Listed below are 8 crystals of space group Pmm2 that contain tungsten with their lattice parameter a and Fermi velocity. The values were calculated in VASP at the revTPSS level.

| crystal | a (Å) | mean Fermi velocity (×10⁵ m/s) |
|---|---|---|
| PtIrW2 | 2.737 | 5.50 |
| AgIrW2 | 2.747 | 4.03 |
| VWC2 | 2.770 | 3.07 |
| WMoN2 | 2.847 | 5.55 |
| TaWC2 | 2.856 | 3.75 |
| HfWC2 | 2.860 | 3.01 |
| NbWC2 | 2.863 | 3.71 |
| ZrWC2 | 2.870 | 2.92 |

Where the Fermi velocity was higher, the lattice parameter a was usually smaller. The tendency did not hold for WMoN2 and AgIrW2. WMoN2 had a Fermi velocity of 5.55 ×10⁵ m/s and a lattice parameter a of 2.847 Å, while AgIrW2 had 4.03 ×10⁵ m/s and 2.747 Å, so the higher Fermi velocity came with the larger lattice parameter a.